**Calculated surface energy and band gap of films with (100) faces that contain sulfur**

Below are the surface energy and band gap of 11 films with (100) faces that contain sulfur. They come from LDA calculations in CP2K.

\begin{tabular}{lrrrr}
\hline
crystal & crystal structure & film & surface energy (J/m²) & band gap (eV) \\
\hline
CoSbS(100) & Pmn2\_1 & 9.1 Å & 1.4 & 0.000 \\
Zn5TeS4(100) & I-4m2 & 3.9 Å & 0.5 & 1.789 \\
HgSO4(100) & Pmn2\_1 & 6.6 Å & 0.5 & 1.615 \\
Sn2SeS(100) & Pmn2\_1 & 6.2 Å & 0.6 & 0.688 \\
TlNi2S2(100) & I4/mmm & 3.7 Å & 0.6 & 0.000 \\
SnPb2S3(100) & Immm & 8.3 Å & 0.4 & 0.870 \\
GaInSeS(100) & Pmn2\_1 & 7.7 Å & 0.6 & 1.112 \\
CaSO4(100) & Cmcm & 10.5 Å & 0.4 & 5.661 \\
Sc2GeS4(100) & I-4m2 & 5.2 Å & 0.4 & 0.857 \\
ZnCd4Se2S3(100) & Imm2 & 4.1 Å & 0.4 & 2.147 \\
Bi2SO2(100) & I4/mmm & 5.7 Å & 1.0 & 0.000 \\
\hline
\end{tabular}

The 3 crystals that contain oxygen have a mean band gap of 2.425 eV. The others have a mean of 0.933 eV. The surface energy largely runs against the band gap. Crystals with a larger band gap mostly show a lower surface energy. An exception is Zn5TeS4(100). Its band gap of 1.789 eV is larger than the 0.870 eV of SnPb2S3(100). Its surface energy of 0.5 J/m² is higher than the 0.4 J/m² of SnPb2S3(100).